### Computed electron affinity and band gap for a set of films with (100) faces

This table gathers calculated values of the electron affinity and band gap for 8 films with (100) faces. All of them come from HSE06@PBE calculations run in GPAW 26.7.0. Structural relaxation was carried out earlier with r2SCAN, and the relaxed structures served as input for these calculations.

```
crystal         crystal structure    film  electron affinity (eV)  band gap (eV)
Pb4TeSeS2(100)               C2/m  21.1 Å                   4.315            1.0
Ga5As4P(100)                 Imm2   6.0 Å                   4.597            0.9
HfO2(100)                I4_1/amd   4.0 Å                   2.381            5.9
SiO2(100)                  rutile  10.5 Å                   3.214            6.7
GeSnO4(100)               P-42_1m   4.6 Å                   5.446            4.3
CsRbO2(100)                  Imm2  10.5 Å                   0.906            2.4
LaHS(100)                  P4/nmm   4.1 Å                   2.197            3.7
SiGeO4(100)                  Cmmm  12.1 Å                   4.566            4.9
```

Looking at the band gap column, SiO2(100) stands at the top with 6.7 eV, whereas Ga5As4P(100), at 0.9 eV, has the smallest band gap of the table. The values for band gap and electron affinity appear unrelated in this table. Averaged over the 5 crystals that contain oxygen, the band gap is 4.8 eV. For the rest of the table the mean is 1.9 eV.